The table below lists the maximum zone-centre phonon frequency without LO shift and lattice parameter a of 7 crystals of space group Ibam. All values were calculated with r2SCAN+D3(BJ) in VASP.

```
crystal  max. phonon at Γ, no LO shift (cm⁻¹)  a (Å)
BeCl2                                     693  5.147
SiS2                                      626  5.489
BeBr2                                     598  5.512
GeS2                                      457  5.912
SiSe2                                     508  5.926
BeI2                                      500  6.027
SnS2                                      402  6.252
```

In most cases, a larger lattice parameter a was accompanied by a lower maximum zone-centre phonon frequency without LO shift. This did not hold for SiSe2 and GeS2. The lattice parameter a of SiSe2, 5.926 Å, exceeded that of GeS2, 5.912 Å, but the maximum zone-centre phonon frequency without LO shift of SiSe2 was higher, at 508 cm⁻¹ against 457 cm⁻¹. The lattice parameter a ranged from 5.147 Å for BeCl2 to 6.252 Å for SnS2. In the series SiS2 5.489 Å, GeS2 5.912 Å, SnS2 6.252 Å, where a single element was replaced by the next one down its group, the lattice parameter a rose at each step. For the rest of the table the mean lattice parameter a was 5.895 Å, whereas for the 3 crystals that contain beryllium it was 5.562 Å.